Crystals that contain carbon: density and mean nearest-neighbour distance

Calculations with r2SCAN in VASP 6.6.1 supply the density and mean nearest-neighbour distance of the 13 crystals that contain carbon shown below.

```
crystal            density (g/cm³)  mean nearest-neighbour distance (Å)
CaGeCO (P3m1)                  3.4                                 2.05
Si3SnC2 (P321)                 4.3                                 1.92
GeSn2C7 (Imm2)                 5.6                                 1.76
HfSi2C3 (P3m1)                 6.2                                 1.93
HfTi4C2N3 (R3m)                7.1                                 2.15
ThYNi4B4C2 (Cmmm)              7.7                                 1.87
WSiC2 (P-4m2)                  8.4                                 1.93
HfTiNb2C4 (C2/m)               8.5                                 2.21
GeSnPb3C3 (Pmm2)               8.5                                 2.33
TaNb2C3 (I4/mmm)               9.9                                 2.22
Pd3C (R-3c)                   10.4                                 2.06
ZrHf2C3 (P2/m)                10.6                                 2.32
Ta2CN (I4_1/amd)              14.7                                 2.17
```

A tendency is apparent: the density is mostly higher in those crystals where the mean nearest-neighbour distance is larger. Compare CaGeCO and ThYNi4B4C2: the mean nearest-neighbour distance is larger for CaGeCO (2.05 Å against 1.87 Å), whereas the density of CaGeCO is lower (3.4 g/cm³ against 7.7 g/cm³). This does not follow the tendency. Although the mean nearest-neighbour distance of CaGeCO (2.05 Å) is close to that of Pd3C (2.06 Å), their densities differ markedly: 3.4 g/cm³ against 10.4 g/cm³.